Below, the volume per atom and density of 17 crystals that contain tantalum are shown. These values were obtained from CHGNet 0.3.0 calculations in the chgnet package. The mean atomic mass is fixed by the formula. It is not obtained from the calculations.

<table>
<tr><th>crystal</th><th>structure</th><th>volume per atom (Å³)</th><th>density (g/cm³)</th><th>mean atomic mass (u)</th></tr>
<tr><td>Ta3S2</td><td>Aem2</td><td>18.45</td><td>10.9</td><td>121.4</td></tr>
<tr><td>TaCo2</td><td>cubic Laves</td><td>12.72</td><td>13.0</td><td>99.6</td></tr>
<tr><td>TaPb2BiO6</td><td>P4/mmm</td><td>15.62</td><td>9.6</td><td>90.0</td></tr>
<tr><td>Ti2Ta3WN6</td><td>P3</td><td>11.12</td><td>11.3</td><td>75.5</td></tr>
<tr><td>HfTi2Ta3N6</td><td>Pmm2</td><td>10.57</td><td>11.8</td><td>75.1</td></tr>
<tr><td>TaNbC2</td><td>P-6</td><td>12.35</td><td>10.0</td><td>74.5</td></tr>
<tr><td>ScTaPb2O6</td><td>Pmm2</td><td>14.17</td><td>8.6</td><td>73.6</td></tr>
<tr><td>TaInO3</td><td>R32</td><td>15.18</td><td>7.5</td><td>68.8</td></tr>
<tr><td>TaRuS4</td><td>P2_1/c</td><td>17.40</td><td>6.5</td><td>68.4</td></tr>
<tr><td>TaAgO3</td><td>P4/mbm</td><td>12.54</td><td>8.9</td><td>67.4</td></tr>
<tr><td>TaWMo2Si8</td><td>I-4m2</td><td>13.87</td><td>7.8</td><td>65.1</td></tr>
<tr><td>Ba2YTaO6</td><td>Fm-3m</td><td>15.59</td><td>6.8</td><td>64.1</td></tr>
<tr><td>TaNbO5</td><td>P2_1/m</td><td>14.27</td><td>5.9</td><td>50.6</td></tr>
<tr><td>TaVO4</td><td>I-4m2</td><td>12.71</td><td>6.4</td><td>49.3</td></tr>
<tr><td>TaVCdO6</td><td>Cm</td><td>13.04</td><td>6.2</td><td>48.9</td></tr>
<tr><td>TiTaO4</td><td>I-4m2</td><td>12.53</td><td>6.5</td><td>48.8</td></tr>
<tr><td>Sr2TaAlO6</td><td>Fm-3m</td><td>12.16</td><td>6.5</td><td>47.9</td></tr>
</table>

At the top of the range in volume per atom stands Ta3S2, with 18.45 Å³. At the bottom stands HfTi2Ta3N6, with 10.57 Å³. Between density and volume per atom, no clear connection appears in this table. Density follows from the mean atomic mass and the volume per atom. The mass is divided by the volume. When u and Å³ are the units, multiplication by 1.6605 yields g/cm³. Nearly equal density does not mean equal volume per atom here. TaRuS4 has 6.5 g/cm³ and 17.40 Å³. TaVO4 has 6.4 g/cm³ and 12.71 Å³.